**Crystals of two elements: density and volume per atom**

This table collects 13 crystals of two elements together with their density and volume per atom. The values come from calculations with optB88-vdW, run in SIESTA. The mean atomic mass only depends on which atoms are in the formula, so it is not part of the calculated results.

```
crystal    structure  density (g/cm³)  volume per atom (Å³)  mean atomic mass (u)
Ag3Bi     Cu3Au type            10.43                  21.2                133.15
FeRu           Fd-3m            10.19                  12.8                 78.46
HfV2     cubic Laves             9.52                  16.3                 93.46
ZrCd2       P6_3/mmc             8.33                  21.0                105.35
Ni3B            Pnma             8.20                   9.5                 46.72
ZrZn2    cubic Laves             7.50                  16.4                 73.99
TlBr       CsCl type             7.33                  32.2                142.14
LaZn5         P6/mmm             7.28                  17.7                 77.63
Sb2Se3         P-3m1             5.49                  29.1                 96.09
ZnO         P4_2/mmc             5.48                  12.3                 40.69
ZrO2        I4_1/amd             4.67                  14.6                 41.07
Se2C            Pa-3             3.17                  29.7                 56.65
Li2O           Pn-3m             1.33                  12.4                  9.96
```

The volume per atom runs from 9.5 Å³ for Ni3B up to 32.2 Å³ for TlBr. Crystals with a larger volume per atom mostly have a higher mean atomic mass as well. Se2C and HfV2 go against this. With 29.7 Å³, Se2C has the larger volume per atom (for HfV2 it is 16.3 Å³), but the mean atomic mass of Se2C, 56.65 u, is lower than that of HfV2, 93.46 u. ZrZn2 and FeRu are another exception: ZrZn2 has the larger volume per atom (16.4 Å³ against 12.8 Å³), yet its mean atomic mass is lower than that of FeRu (73.99 u against 78.46 u).